# A comparison of density and mean nearest-neighbour distance among crystals of three elements

Here we give the density and mean nearest-neighbour distance for 10 crystals of three elements. These are calculated values, obtained with PET-OMat-S in UPET. The mean atomic mass column needs no calculation, since it is fixed by the formula of each crystal.

```
crystal  structure  density (g/cm³)  mean atomic mass (u)  mean nearest-neighbour distance (Å)
Ga3AsN2       Imm2            5.758                 52.02                                 2.07
Al3AgSn         Cm            5.307                 61.51                                 2.84
Tl2SeS        Ima2            7.408                129.95                                 2.85
Rb2ZrF6      P-3m1            3.740                 41.79                                 2.24
TiTaO4        Pmmm            7.065                 48.80                                 2.00
Si6GeC          Pm            2.939                 31.64                                 2.16
SiPbP2       I-42d            5.308                 74.31                                 2.44
HfMoN2      P4/mmm           11.446                 75.61                                 2.17
LaCeBr6        P-6            4.914                 94.81                                 3.09
VCo2Sn     Heusler            8.773                 71.88                                 2.60
```

The mean nearest-neighbour distance ranges from 2.00 Å for TiTaO4 to 3.09 Å for LaCeBr6. Where the mean atomic mass is higher, the mean nearest-neighbour distance is usually larger too. The trend has exceptions. HfMoN2 has a higher mean atomic mass than Al3AgSn (75.61 u against 61.51 u), yet its mean nearest-neighbour distance, 2.17 Å, is smaller than that of Al3AgSn, 2.84 Å.